How single layers that contain selenium compare in band gap, electron affinity and ionisation energy

The table below lists the band gap, electron affinity and ionisation energy of 10 single layers that contain selenium, all calculated with HSE06@PBE in GPAW 26.7.0. The structures themselves come from an earlier relaxation with r2SCAN.

| crystal | band gap (eV) | electron affinity (eV) | ionisation energy (eV) |
|---|---|---|---|
| Pt3Se2S4 | 2.3 | 4.252 | 6.59 |
| Hf2SeS3 | 1.9 | 4.702 | 6.56 |
| SnSe2 | 1.4 | 5.053 | 6.50 |
| Zr2Se3S | 1.5 | 4.715 | 6.22 |
| ZrHfSe4 | 1.4 | 4.656 | 6.07 |
| Sb2AsPSe8 | 1.1 | 4.506 | 5.64 |
| WMo2Se6 | 1.9 | 3.465 | 5.38 |
| Mo2TeSe2S | 1.8 | 3.477 | 5.31 |
| W2MoTe2Se2S2 | 1.8 | 3.353 | 5.20 |
| Tl2Se | 1.6 | 2.966 | 4.60 |

Of all the crystals listed, SnSe2 has the largest electron affinity (5.053 eV) and Tl2Se the smallest electron affinity (2.966 eV). Where the ionisation energy is higher, the electron affinity is usually larger too. The rule does not hold for every pair. Pt3Se2S4 has a higher ionisation energy than Zr2Se3S (6.59 eV against 6.22 eV), yet a smaller electron affinity (4.252 eV against 4.715 eV).